# Calculated mean nearest-neighbour distance, maximum zone-centre phonon frequency without LO shift and density of crystals of two elements

The table below holds the mean nearest-neighbour distance, maximum zone-centre phonon frequency without LO shift and density of 13 crystals of two elements. All values were calculated with SevenNet-l3i5 in SevenNet 0.13.0.

```
crystal             mean nearest-neighbour distance (Å)  max. phonon at Γ, no LO shift (cm⁻¹)  density (g/cm³)
RuO2 (rutile)                                      1.96                                   566             6.82
TaN (zinc blende)                                  2.06                                   217            11.99
Co2B (Fddd)                                        2.11                                   528             8.16
Si5Ge3 (Amm2)                                      2.40                                   437             3.45
Ni4Pd (C2/m)                                       2.47                                   254             9.53
CuIr (C2/m)                                        2.48                                   284            14.97
CoRu (Pm)                                          2.51                                   309            10.73
NiIr (Cmmm)                                        2.52                                   244            16.18
Cu7Au (P-6m2)                                      2.58                                   233            10.48
MgZn13 (Fm-3c)                                     2.62                                   202             6.33
GaRu3 (P6_3/mmc)                                   2.66                                   223            10.98
AgMo (WC type)                                     2.78                                   192            10.18
Nb3Si (Cu3Au type)                                 2.89                                   234             7.48
```

No evident pattern links the density to the maximum zone-centre phonon frequency without LO shift among these crystals.